None of the values in this table are measured. The defect formation energy, gap between filled and empty levels and maximum shift of a host atom of these 6 point defects in crystals that contain gallium come from PBE calculations carried out in VASP.

```
crystal      crystal structure                                               defect  defect formation energy (eV)  gap between filled and empty levels (eV)  max. shift of a host atom (Å)
Al2Ga3As3P2                R3m                     H interstitial, cell of 31 atoms                          1.82                                     0.000                           0.54
Sc2AlGaN4                  R3m  N vacancy (next to 3 Al and 3 Ga), cell of 31 atoms                          2.20                                     0.000                           0.21
AlGa2As2P                I-4m2                  As-on-Al antisite, cell of 30 atoms                          2.33                                     0.532                           0.14
GaIn4Sb5                   I-4   In-on-Sb antisite (next to 4 In), cell of 30 atoms                          1.41                                     0.000                           0.13
Ga2AsP                   P-4m2                   P-on-As antisite, cell of 32 atoms                         -0.16                                     0.826                           0.07
Sc2GaN3                   Immm                  Ga-on-Sc antisite, cell of 30 atoms                          3.84                                     1.120                           0.06
```

- Averaged over the 3 crystals that contain aluminium, the gap between filled and empty levels is 0.177 eV, compared with 0.649 eV for the remaining ones.
- A larger gap between filled and empty levels usually goes with a smaller maximum shift of a host atom in this table. This is a tendency, and it has exceptions.
- A counterexample is the As-on-Al antisite in AlGa2As2P, which has a larger gap between filled and empty levels than the In-on-Sb antisite in GaIn4Sb5 (0.532 eV against 0.000 eV) and still a maximum shift of a host atom that is larger (0.14 Å against 0.13 Å).

For the defects, two conventions apply: they are neutral, and their energies are for exchange of atoms with the pure elements.